### Crystals of space group Cm that contain nitrogen: lattice parameter c and volume per atom

The table lists lattice parameter c and volume per atom for 10 crystals of space group Cm that contain nitrogen, all calculated with LDA in GPAW. Densities from LDA are usually slightly too high, because the volumes it gives are usually slightly smaller than measured.

| crystal | c (Å) | volume per atom (Å³) |
|---|---|---|
| ScGaN2 | 6.080 | 12.16 |
| AlGaPN | 6.025 | 14.84 |
| InAlN2 | 5.714 | 12.45 |
| ScGa3N4 | 5.659 | 12.06 |
| GaAlN2 | 5.442 | 10.89 |
| ZrHfTi2N4 | 5.338 | 10.30 |
| B4P3N | 5.234 | 9.90 |
| GaB3AsN3 | 5.086 | 11.62 |
| B2PN | 5.001 | 8.43 |
| B4PN3 | 4.712 | 7.11 |

AlGaPN shows the largest volume per atom here (14.84 Å³), B4PN3 the smallest (7.11 Å³). A tendency is clear: where the volume per atom is larger, the lattice parameter c is mostly larger too. Against the trend, the lattice parameter c of GaB3AsN3 (5.086 Å) is smaller than that of ZrHfTi2N4 (5.338 Å), even though the volume per atom of GaB3AsN3 is larger, 11.62 Å³ against 10.30 Å³. For the 4 crystals that contain boron, the mean volume per atom comes to 9.27 Å³. The other crystals give a mean of 12.12 Å³.